## The minimum optical phonon frequency, longitudinal speed of sound, elastic constant C44 and density of crystals that contain niobium

The table below gives the minimum optical phonon frequency, longitudinal speed of sound, elastic constant C44 and density of 16 crystals that contain niobium. All values come from HSE06 calculations carried out in the unnamed plane-wave code.

| crystal | structure | min. optical phonon at Γ (cm⁻¹) | longitudinal speed of sound (km/s) | C44 (GPa) | density (g/cm³) |
|---|---|---|---|---|---|
| Nb2VC3 | P-3m1 | 137 | 9.2 | 248.22 | 7.4 |
| Nb6CN2 | P-31m | 166 | 7.5 | 147.14 | 8.2 |
| Nb2Al3Ni | P6_3/mmc | 140 | 7.4 | 119.46 | 6.1 |
| NbAl10W | P312 | 130 | 7.3 | 103.91 | 4.8 |
| Ti7NbC4 | R3m | 201 | 7.2 | 66.68 | 5.0 |
| NbCo2Rh | P4/mmm | 161 | 6.8 | 193.26 | 10.4 |
| NbAl5Rh4 | P4/mmm | 79 | 6.7 | 128.19 | 7.7 |
| Ta2NbSiC4 | P3m1 | 71 | 6.3 | 67.24 | 8.5 |
| NbRuGe | P-6m2 | 124 | 6.1 | 72.03 | 9.8 |
| TaNbN | P4/nmm | 101 | 6.0 | 97.45 | 12.3 |
| NbVMo2 | P4/mmm | 199 | 6.0 | 35.90 | 9.1 |
| NbWMo2 | F-43m | 193 | 5.9 | 93.55 | 12.2 |
| Nb2Ru | I4/mmm | 157 | 5.9 | 74.37 | 9.7 |
| TaNb2Mo3 | P4/mmm | 66 | 5.5 | 41.63 | 11.0 |
| NbAl5Pt2 | I4/mmm | 85 | 5.3 | 86.42 | 8.4 |
| NbAu3 | P4/mmm | 66 | 3.7 | 65.19 | 16.3 |

The table shows a general tendency for the longitudinal speed of sound to drop as the density grows. NbCo2Rh and NbAl5Pt2 depart from the trend. With a density of 10.4 g/cm³, NbCo2Rh exceeds NbAl5Pt2 (8.4 g/cm³), yet the longitudinal speed of sound of NbCo2Rh, 6.8 km/s, is higher than that of NbAl5Pt2, 5.3 km/s. The 4 crystals that contain carbon have a mean longitudinal speed of sound of 7.5 km/s, the others one of 6.0 km/s. Among these crystals, Nb2VC3 has the highest longitudinal speed of sound, 9.2 km/s, and NbAu3 the lowest, 3.7 km/s.